Outward shift of the neighbours, maximum shift of a host atom and defect formation energy of germanium vacancies

Below you'll find 20 germanium vacancies with their outward shift of the neighbours, maximum shift of a host atom and defect formation energy. These are calculated values. The method was MACE-MPA-0, run in MACE 0.3.16.

```
crystal      crystal structure                                                                 defect  mean outward shift of neighbours (Å)  max. shift of a host atom (Å)  defect formation energy (eV)
Si5Ge2                      Cm                             Ge vacancy (site 3 of 4), cell of 41 atoms                                −0.616                           2.14                         2.353
Si3Ge4Sn                   R3m                             Ge vacancy (site 1 of 4), cell of 31 atoms                                −0.606                           2.08                         2.163
Si5Ge7                      Pm                             Ge vacancy (site 5 of 7), cell of 23 atoms                                −0.337                           0.54                         2.165
Ge7C                      P3m1                             Ge vacancy (site 7 of 7), cell of 31 atoms                                 0.270                           0.48                         1.542
Si2Ge                     P3m1                            Ge vacancy (next to 4 Ge), cell of 35 atoms                                −0.367                           0.41                         1.783
Ge9Sn                       Cm                             Ge vacancy (site 6 of 9), cell of 29 atoms                                −0.346                           0.39                         1.724
SiGe15                      Pm                            Ge vacancy (site 1 of 15), cell of 31 atoms                                −0.296                           0.36                         1.936
Ge                    I4_1/amd  Ge vacancy, +0.5% biaxial strain in the (001) plane, cell of 31 atoms                                −0.351                           0.35                         1.768
Si8Ge3Sn                  P3m1                             Ge vacancy (site 2 of 3), cell of 35 atoms                                −0.239                           0.34                         2.724
Si3Ge5                    P3m1                             Ge vacancy (site 3 of 5), cell of 31 atoms                                −0.277                           0.34                         1.984
Ti2SiGe                   P2/m                                           Ge vacancy, cell of 23 atoms                                −0.058                           0.33                         1.672
Ge7Sn                     P3m1                             Ge vacancy (site 1 of 7), cell of 31 atoms                                −0.265                           0.32                         2.006
SiGe2                     P3m1                             Ge vacancy (site 2 of 8), cell of 35 atoms                                −0.127                           0.30                         2.671
SiGe                        Cm                             Ge vacancy (site 2 of 6), cell of 35 atoms                                −0.248                           0.30                         2.598
Ge6Te5Se                    Cm                             Ge vacancy (site 2 of 6), cell of 35 atoms                                 0.014                           0.25                         0.071
RhGe                     P2_13                                           Ge vacancy, cell of 31 atoms                                −0.061                           0.25                         0.217
Sc2GeTe3Se                   –                                    Ge vacancy, sheet, cell of 27 atoms                                −0.069                           0.20                         1.012
GeBi2Te2Se2                  –                                    Ge vacancy, sheet, cell of 27 atoms                                −0.088                           0.18                         1.025
Si3Ge3N8                   P-6                                           Ge vacancy, cell of 41 atoms                                −0.003                           0.16                         8.915
RuGe                     P2_13                                           Ge vacancy, cell of 31 atoms                                −0.043                           0.13                         2.472
```

For outward shift of the neighbours, the Ge vacancy in Ge7C is at the top with 0.270 Å. The Ge vacancy in Si5Ge2 is at the bottom with −0.616 Å. Crystals with a larger maximum shift of a host atom mostly have a smaller outward shift of the neighbours. It is a tendency, not a strict rule.

Against this, the Ge vacancy in Ge7C has a larger maximum shift of a host atom than the Ge vacancy in SiGe (0.48 Å against 0.30 Å). Its outward shift of the neighbours, 0.270 Å, is larger than that of the Ge vacancy in SiGe, −0.248 Å. Split the table by whether the crystals contain tin. The 4 that do average −0.364 Å in outward shift of the neighbours, the others −0.166 Å. Each defect is neutral. Its energy is for atoms exchanged with the pure elements.